### Maximum zone-centre phonon frequency without LO shift and formation energy of crystals of space group R3

Below you'll find 10 crystals of space group R3 with their maximum zone-centre phonon frequency without LO shift and formation energy. These are calculated values. The method was r2SCAN, run in VASP. The mean atomic mass is not a result of the calculations. It follows from the formula.

```
crystal,mean atomic mass (u),"max. phonon at Γ, no LO shift (cm⁻¹)",formation energy (eV/atom)
Ag3SCl,78.2,274.71,-0.31
Co3IrSi4,60.2,439.12,-0.51
TiPbBi2O6,76.9,616.34,-1.87
Co3NiSi4,43.5,439.01,-0.49
Co3IrSi3Ge,65.7,409.85,-0.39
Si7Ge,33.7,448.21,0.20
Ag3SI,96.5,247.02,-0.22
Co3PdSi4,49.4,412.91,-0.39
Co3PtSi4,60.5,407.44,-0.41
Ag3SBr,87.1,267.68,-0.28
```

The maximum zone-centre phonon frequency without LO shift of TiPbBi2O6 is the highest here, 616.34 cm⁻¹. The maximum zone-centre phonon frequency without LO shift of Ag3SI is the lowest, 247.02 cm⁻¹. Mean atomic mass and maximum zone-centre phonon frequency without LO shift mostly move in opposite directions. Where the mean atomic mass is higher, the maximum zone-centre phonon frequency without LO shift is usually lower.

Against this, TiPbBi2O6 has a higher mean atomic mass than Co3PdSi4 (76.9 u against 49.4 u). Its maximum zone-centre phonon frequency without LO shift, 616.34 cm⁻¹, is higher than that of Co3PdSi4, 412.91 cm⁻¹. Ag3SCl has a mean atomic mass of 78.2 u and TiPbBi2O6 one of 76.9 u, nearly the same. The maximum zone-centre phonon frequency without LO shift is 274.71 cm⁻¹ for Ag3SCl but 616.34 cm⁻¹ for TiPbBi2O6. 3 crystals in the table contain sulfur. Their mean maximum zone-centre phonon frequency without LO shift is 263.14 cm⁻¹, against 453.27 cm⁻¹ for the others. Only one element changes along Ag3SCl 274.71 cm⁻¹, Ag3SBr 267.68 cm⁻¹, Ag3SI 247.02 cm⁻¹, going down a group. The maximum zone-centre phonon frequency without LO shift falls at each step.